The table lists 10 crystals that contain lithium. For each one it gives the density of states near the Fermi level, basal-plane product of resistivity and mean free path and Drude plasma energy. All values were calculated with PBE in VASP.

| crystal | structure | DOS within 0.2 eV of the Fermi level (states/eV per atom) | basal-plane product of resistivity and mean free path (×10⁻¹⁶ Ω m²) | Drude plasma energy (eV) |
|---|---|---|---|---|
| Li2PdH2 | I4/mmm | 0.09 | 25.9 | 3.2 |
| BaLi2 | P6/mmm | 0.74 | 18.4 | 3.4 |
| Li3In2 | R-3m | 0.22 | 15.0 | 5.3 |
| Li2Ga | P6_3/mmc | 0.34 | 11.0 | 6.5 |
| LiIr | WC type | 0.65 | 5.4 | 7.0 |
| LiRh | WC type | 0.89 | 4.9 | 7.0 |
| LiMg | P4/mmm | 0.41 | 9.7 | 7.0 |
| LiAg | CsCl type | 0.30 | 10.1 | 7.4 |
| LiBi | P4/mmm | 0.33 | 8.6 | 8.3 |
| LiAs | P4/mmm | 0.25 | 6.6 | 9.2 |

Sort the crystals by basal-plane product of resistivity and mean free path, and the Drude plasma energy mostly falls as you go. Not every crystal fits. LiBi has a larger basal-plane product of resistivity and mean free path than LiRh, 8.6 ×10⁻¹⁶ Ω m² against 4.9 ×10⁻¹⁶ Ω m². Yet its Drude plasma energy is higher, 8.3 eV against 7.0 eV. At the top for Drude plasma energy stands LiAs, with 9.2 eV. At the bottom stands Li2PdH2, with 3.2 eV.